Using VASP with PBE, we computed the density of states near the Fermi level and mean nearest-neighbour distance of 10 single layers. The table gives the values.

| crystal | DOS within 0.2 eV of the Fermi level (states/eV per atom) | mean nearest-neighbour distance (Å) |
|---|---|---|
| MoTeSe | 0.314 | 2.61 |
| TaBrN | 1.054 | 2.29 |
| AuSb | 0.751 | 2.73 |
| NbSeO | 1.215 | 2.27 |
| NbSn3Se4S4 | 0.173 | 2.58 |
| WIN | 0.606 | 2.33 |
| Nb3Se4 | 0.665 | 2.63 |
| NbSn2Se5S | 0.221 | 2.61 |
| TaSnSe2S2 | 0.413 | 2.57 |
| WNCl | 0.494 | 2.20 |

The highest density of states near the Fermi level in the table was found for NbSeO, at 1.215 states/eV per atom. The lowest density of states near the Fermi level was that of NbSn3Se4S4, at 0.173 states/eV per atom. The density of states near the Fermi level did not follow the mean nearest-neighbour distance in any clear way here. Nb3Se4 and NbSn2Se5S had nearly the same mean nearest-neighbour distance (2.63 Å and 2.61 Å) but clearly different densities of states near the Fermi level (0.665 states/eV per atom and 0.221 states/eV per atom).